### Table of lattice parameter a and density for crystals of space group P4/mmm that contain sulfur

This entry holds the lattice parameter a and density of 8 crystals of space group P4/mmm that contain sulfur, as calculated with LDA in VASP 6.6.1. The mean atomic mass is not a calculated result. It follows directly from the formula.

| crystal | mean atomic mass (u) | a (Å) | density (g/cm³) |
|---|---|---|---|
| MgZnSeS | 50.2 | 3.6419 | 4.77 |
| SrGaSO2 | 44.3 | 3.9759 | 5.04 |
| SrCoSO2 | 42.1 | 3.8625 | 5.28 |
| Ge4Se3S | 69.9 | 3.8771 | 5.64 |
| GeSnTeS | 87.8 | 4.1755 | 5.81 |
| Sn4Se3S | 93.0 | 4.1418 | 6.15 |
| Cd4Se3S | 89.8 | 3.9058 | 7.07 |
| SnPbTeS | 121.4 | 4.3213 | 7.18 |

In most pairs of crystals, the one with the larger lattice parameter a also has the higher density. SrGaSO2 and Ge4Se3S go against this tendency. SrGaSO2 has the larger lattice parameter a (3.9759 Å against 3.8771 Å), yet its density is lower (5.04 g/cm³ against 5.64 g/cm³).

SnPbTeS has the largest lattice parameter a here, at 4.3213 Å, and MgZnSeS the smallest, at 3.6419 Å. The 3 crystals that contain tin have a mean lattice parameter a of 4.2129 Å, the others one of 3.8526 Å.